Films with (111) faces that contain platinum: work function and density of states near the Fermi level

PBEsol calculations in GPAW supply the work function and density of states near the Fermi level for the 10 films with (111) faces that contain platinum of this table. All structures come from an earlier relaxation with PBE.

| crystal | crystal structure | film | work function (eV) | DOS within 0.2 eV of the Fermi level (states/eV per atom) |
|---|---|---|---|---|
| Pt(111) | – | 12 Å, Pt at the surface | 5.800 | 2.095 |
| Ni3Pt(111) | – | 8 Å, Pt at the surface | 5.318 | 1.716 |
| FeNi6Pt(111) | – | 8 Å, Fe at the surface | 5.128 | 1.409 |
| Fe3Pt(111) | – | 9 Å, Fe at the surface | 4.951 | 1.218 |
| Cu2Pt3(111) | – | 12 Å, Cu at the surface | 4.765 | 1.144 |
| Fe3Pt2Os3(111) | – | 9 Å, Os at the surface | 5.572 | 1.083 |
| ScPt3(111) | – | 9 Å, Sc at the surface | 4.953 | 0.969 |
| LaScPt6(111) | – | 9 Å, La at the surface | 3.145 | 0.894 |
| Au3Pt2(111) | – | 12 Å, Pt at the surface | 5.852 | 0.593 |
| Cu3Pt(111) | Cu3Au type | 10.8 Å | 5.044 | 0.367 |

Sorting the table by density of states near the Fermi level leaves the work function without a clear pattern.